For this exercise I calculated the minimum direct gaps of 9 crystals that contain tungsten with LDA, running FLEUR, and collected the results in the table below. The crystal structures come from an earlier relaxation with r2SCAN. I did not calculate the mean atomic mass. It comes directly from the chemical formula.

```
crystal           minimum direct gap (eV)  mean atomic mass (u)
CaWO4 (I4_1/a)                       4.00                  48.0
WTeO6 (R-3)                          2.45                  50.9
WO3 (ReO3 type)                      1.58                  58.0
MgWN2 (P6_3/mmc)                     1.69                  59.0
BaWO4 (I4_1/a)                       4.74                  64.2
ZnWN2 (P6_3/mmc)                     1.58                  69.3
BaWS4 (I4_1/a)                       1.48                  74.9
CaWSe4 (I4_1/a)                      0.46                  90.0
BaWSe4 (I4_1/a)                      0.97                 106.2
```

Crystals with a higher mean atomic mass mostly have a smaller minimum direct gap. There are exceptions, such as BaWO4 and WTeO6: BaWO4 has the higher mean atomic mass (64.2 u against 50.9 u), yet its minimum direct gap is larger (4.74 eV against 2.45 eV). Averaged over the 4 crystals that contain oxygen, the minimum direct gap is 3.19 eV, against 1.24 eV for the rest.